Data set of crystals that contain sodium with band gaps

Listed below are the band gaps of 13 crystals that contain sodium, as calculated with HSE06 in VASP. These calculations start from structures that had already been relaxed with PBEsol. The mean atomic mass is not a result of the calculations. It follows directly from the chemical formula. Calculations of this kind do not show whether all of these crystals can be made. Some of them exist only on paper.

```
crystal     structure  mean atomic mass (u)  band gap (eV)
Na4ClF3         Pm-3m                    23          7.469
NaLi3Cl4        Pm-3m                    23          7.409
Na8TiSiO8          P1                    22          4.871
NaH         rock salt                    12          4.870
NaI         rock salt                    75          4.769
Na2SrV4O12     P4/nbm                    28          4.484
NaHS           P2_1/m                    19          4.465
Cs3NaI4         Pm-3m                   116          4.190
NaBS2          P2_1/c                    24          3.116
NaCuO2           C2/m                    30          2.490
NaCaSb         P4/nmm                    62          1.556
NaLiAu2Se2       P4mm                    97          0.200
Na3SbTe4        I-43m                    88          0.199
```

At the top end of the band gap range stands Na4ClF3 with 7.469 eV. The bottom end is Na3SbTe4 with 0.199 eV. Crystals with a higher mean atomic mass mostly have a smaller band gap, though not every pair follows this. Against this tendency, NaI has a higher mean atomic mass than NaBS2 (75 u against 24 u) but a larger band gap (4.769 eV against 3.116 eV).